Basal-plane thermal expansion coefficient at 300 K, Young's modulus and mean nearest-neighbour distance for a set of crystals of three elements

For 7 crystals of three elements, the basal-plane thermal expansion coefficient at 300 K, Young's modulus and mean nearest-neighbour distance below were computed with PBEsol using VASP.

```
crystal  structure  basal-plane thermal expansion coefficient at 300 K (×10⁻⁶/K)  Young's modulus (GPa)  mean nearest-neighbour distance (Å)
VWSi4       P4/mmm                                                          6.93                 411.40                               2.5409
WSiGe         I4mm                                                          6.60                 395.99                               2.6286
Al2NiCu      P-6m2                                                         17.21                 177.10                               2.4781
BeHgS2         R3m                                                          9.83                  75.89                               2.1933
Sr2IN         R-3m                                                         16.98                  69.93                               2.8325
KAuTe     P6_3/mmc                                                          9.07                  42.92                               3.0080
KLiTe     P6_3/mmc                                                         21.56                  34.03                               3.0208
```

The highest Young's modulus belongs to VWSi4 (411.40 GPa), the lowest to KLiTe (34.03 GPa). Crystals with a larger mean nearest-neighbour distance mostly have a lower Young's modulus. The trend fails for VWSi4 against BeHgS2. With the larger mean nearest-neighbour distance (2.5409 Å against 2.1933 Å), VWSi4 has the higher Young's modulus (411.40 GPa against 75.89 GPa).